## Computed values: surface energy, band gap, electron affinity and mean nearest-neighbour distance of films that contain magnesium

Calculations with PBEsol in VASP gave the surface energy, band gap, electron affinity and mean nearest-neighbour distance of 12 films that contain magnesium. These values are collected in the table.

```
crystal,crystal structure,film,surface energy (J/m²),band gap (eV),electron affinity (eV),mean nearest-neighbour distance (Å)
MgAlGaO4(11-20),R3m,7.9 Å,1.034,2.48,3.315,1.894
MgZnNF(11-20),P-6m2,5.3 Å,0.717,1.37,3.226,1.957
Mg3ZnO4(010),C2/m,4.5 Å,2.234,0.66,3.654,2.029
MgSiP2(010),Pna2_1,8.1 Å,0.749,1.54,4.070,2.272
MgZn3Se2S2(11-20),P3m1,3.9 Å,0.345,3.01,3.259,2.310
MgSiAs2(11-20),P3m1,10.1 Å,0.311,0.41,4.314,2.364
Mg2ZnHgSe4(010),Cm,6.3 Å,0.368,1.98,3.905,2.482
MgSe(10-10),wurtzite,18.3 Å,0.468,2.50,3.732,2.537
MgCd4Se4S(100),Imm2,8.5 Å,0.381,1.54,4.266,2.541
MgCd2Te2Se(010),Cm,6.7 Å,0.338,1.83,3.728,2.639
MgHgTeSe(11-20),R3m,11.1 Å,0.268,1.00,4.378,2.654
MgZnHg3Te5(100),Imm2,4.5 Å,0.198,1.51,3.701,2.693
```

Where the mean nearest-neighbour distance is larger, the surface energy is mostly lower. MgSe(10-10) is an exception. Its mean nearest-neighbour distance is larger than that of MgZn3Se2S2(11-20), 2.537 Å against 2.310 Å. Yet its surface energy is higher, 0.468 J/m² against 0.345 J/m². MgZnHg3Te5(100) has the largest mean nearest-neighbour distance in the table, at 2.693 Å. MgAlGaO4(11-20) has the smallest, at 1.894 Å.